Below are 8 films with (001) faces. Their surface energy and work function were calculated with PBEsol. The program was GPAW 26.7.0.

| crystal | crystal structure | film | surface energy (J/m²) | work function (eV) |
|---|---|---|---|---|
| Ta2VC3(001) | Immm | 18.5 Å | 3.819 | 4.142 |
| ZrRuP(001) | Pnma | 10.9 Å | 2.618 | 3.511 |
| Pd(001) | fcc | 3.9 Å | 1.905 | 5.233 |
| Cu(001) | fcc | 7.1 Å | 1.792 | 4.606 |
| Nb3Au2(001) | I4/mmm | 15.1 Å | 1.710 | 4.876 |
| RhGe(001) | P2_13 | 12.1 Å | 1.348 | 4.580 |
| Ba2BiSb2(001) | Immm | 10.0 Å | 0.712 | 1.504 |
| In(001) | I4/mmm | 14.0 Å | 0.534 | 4.047 |

There is no clear link between the work function and the surface energy in this set. The largest work function in the table belongs to Pd(001), at 5.233 eV. The smallest belongs to Ba2BiSb2(001), at 1.504 eV.